Results for crystals that contain oxygen: band gaps

The table below lists the band gaps of 12 crystals that contain oxygen, calculated with HSE06 in the unnamed plane-wave code. These calculations start from structures that had already been relaxed with r2SCAN. The calculations do not produce the mean atomic mass, which is determined by the formula of each crystal.

```
crystal     structure  mean atomic mass (u)  band gap (eV)
V2MoO8           Cmm2                    30           2.23
V2CoO4         spinel                    32           0.00
Fe2CoO4        spinel                    34           2.18
GeO2             Pbcn                    35           3.98
Al2CdSnO6       P-6m2                    38           0.00
Ti6NO           P-31c                    40           0.00
BaSr2V3O9       P-3m1                    41           0.00
AlAgO2           R-3m                    42           2.80
Nb6PbO16         Amm2                    44           2.97
Ba3HfTi2O9       P4mm                    55           3.28
AlBiO3         I4/mcm                    57           2.63
TaO2             Pa-3                    71           0.00
```

There is no obvious connection between the band gap and the mean atomic mass of these crystals.